# Ionisation energy, electron affinity and band gap of single layers

Calculations with MS2 in GPAW 26.7.0 give the ionisation energy, electron affinity and band gap of 10 single layers, collected in the table below.

| crystal | ionisation energy (eV) | electron affinity (eV) | band gap (eV) |
|---|---|---|---|
| SnO | 5.792 | 2.6 | 3.20 |
| SnS | 4.846 | 3.2 | 1.67 |
| GaSe | 6.044 | 3.5 | 2.51 |
| GaInS2 | 6.566 | 4.2 | 2.39 |
| InS | 6.598 | 4.3 | 2.31 |
| Cr2IBr3Cl2 | 6.794 | 4.3 | 2.47 |
| PtS2 | 6.588 | 4.5 | 2.12 |
| Sc2Te2Se | 5.639 | 4.7 | 0.96 |
| SnS2 | 7.064 | 5.0 | 2.06 |
| HfSeS | 6.061 | 5.0 | 1.02 |

Where the electron affinity is larger, the band gap is mostly smaller. Cr2IBr3Cl2 and SnS go against this tendency. Cr2IBr3Cl2 has the larger electron affinity (4.3 eV against 3.2 eV), yet its band gap is larger than that of SnS: 2.47 eV compared with 1.67 eV.